The table summarizes r2SCAN results from the unnamed code for the lattice parameter a and minimum direct gap of 11 crystals with the spinel structure.

| crystal | a (Å) | minimum direct gap (eV) |
|---|---|---|
| MgCo2O4 | 8.081 | 1.8 |
| MgAl2O4 | 8.084 | 6.2 |
| Zn2SiO4 | 8.143 | 3.3 |
| ZnGa2O4 | 8.328 | 3.4 |
| MgRh2O4 | 8.548 | 1.6 |
| ZnIn2O4 | 8.926 | 1.9 |
| Na2WO4 | 9.089 | 5.7 |
| Cd2SnO4 | 9.192 | 0.8 |
| CaIn2O4 | 9.280 | 2.6 |
| ZnIn2S4 | 10.641 | 2.0 |
| In2CdS4 | 10.918 | 1.9 |

Of all entries, In2CdS4 shows the largest lattice parameter a, 10.918 Å, and MgCo2O4 the smallest, 8.081 Å. No obvious connection between the minimum direct gap and the lattice parameter a emerges from these values. Splitting the table helps here: the 4 crystals that contain indium average 9.941 Å in lattice parameter a, the remaining ones 8.495 Å.